## Computed density of states near the Fermi level and work function of films with (010) faces

Let's start with the table. It holds the density of states near the Fermi level and work function of 18 films with (010) faces, all computed with PBE in GPAW 26.7.0.

\begin{tabular}{lrrrr}
\hline
crystal & crystal structure & film & DOS within 0.2 eV of the Fermi level (states/eV per atom) & work function (eV) \\
\hline
InCuTe2(010) & C2/m & 8.3 Å & 0.527 & 4.754 \\
W2MoSi4Ge2(010) & Imm2 & 14.7 Å & 0.489 & 4.845 \\
Ba2Sc2AlSi2Ge(010) & – & 8 Å, Al at the surface & 0.879 & 3.310 \\
WMoC(010) & Pna2\_1 & 6.1 Å & 0.734 & 4.263 \\
ZrHfSi2(010) & – & 11 Å, Zr at the surface & 0.656 & 3.859 \\
TiSi(010) & – & 8 Å, Ti at the surface & 0.867 & 3.598 \\
Co2CuPdSi4(010) & – & 12 Å, Pd at the surface & 0.419 & 4.243 \\
Mo2AsP(010) & Pmc2\_1 & 6.4 Å & 0.702 & 3.435 \\
W2MoSi6(010) & Fmmm & 15.7 Å & 0.351 & 4.504 \\
HfTi2(010) & C2/m & 9.2 Å & 1.192 & 3.263 \\
Ti3MoN2(010) & Imm2 & 6.3 Å & 1.034 & 3.510 \\
TiAlAs(010) & Fdd2 & 6.7 Å & 0.905 & 3.930 \\
BeAl2Ni3(010) & Cmmm & 6.0 Å & 0.479 & 4.615 \\
Cu2GeSe3(010) & Imm2 & 5.9 Å & 0.256 & 4.901 \\
BaSr2CaMg4(010) & – & 8 Å, Ca at the surface & 0.889 & 2.595 \\
LaTiSi2(010) & Pmc2\_1 & 18.9 Å & 0.845 & 2.669 \\
PtIrGe2(010) & Pmc2\_1 & 12.5 Å & 0.230 & 4.778 \\
ZrTi2Si3(010) & – & 13 Å, Zr at the surface & 0.658 & 3.191 \\
\hline
\end{tabular}

In general, a higher density of states near the Fermi level comes with a smaller work function in this table, with some exceptions. One pair that breaks the pattern is TiAlAs(010) and ZrTi2Si3(010). The density of states near the Fermi level of TiAlAs(010) is 0.905 states/eV per atom and that of ZrTi2Si3(010) is 0.658 states/eV per atom, yet the work function of TiAlAs(010), 3.930 eV, is larger than the 3.191 eV of ZrTi2Si3(010).